Computed elastic constant C11 and bulk modulus for crystals that contain hydrogen

For 13 crystals that contain hydrogen, I calculated the elastic constant C11 and bulk modulus with PBEsol as implemented in VASP. The results are collected in the following table.

\begin{tabular}{lrr}
\hline
crystal & C11 (GPa) & bulk modulus (GPa) \\
\hline
K4HBr3 (P4/mmm) & 26 & 15 \\
K4HF3 (P4/mmm) & 49 & 28 \\
BaH2 (fluorite) & 51 & 31 \\
BaPbH6 (R-3m) & 67 & 34 \\
SrH2 (fluorite) & 72 & 38 \\
Sr2H2BrCl (P4mm) & 78 & 40 \\
NaHF2 (I4/mcm) & 83 & 40 \\
LaH2 (fluorite) & 93 & 67 \\
Sr2RuH6 (Fm-3m) & 107 & 53 \\
Sr2HN (R-3m) & 108 & 44 \\
SrGaSnH (P3m1) & 117 & 44 \\
BaGaSiH (P3m1) & 135 & 53 \\
CaFeH3 (cubic perovskite) & 222 & 102 \\
\hline
\end{tabular}

In this set, the bulk modulus is highest for CaFeH3 and lowest for K4HBr3. As a rule, though with some exceptions, I find a higher bulk modulus for crystals whose elastic constant C11 is higher. This does not hold for SrGaSnH and LaH2. Although the elastic constant C11 of SrGaSnH is higher (117 GPa compared with 93 GPa), its bulk modulus of 44 GPa is lower than the 67 GPa of LaH2.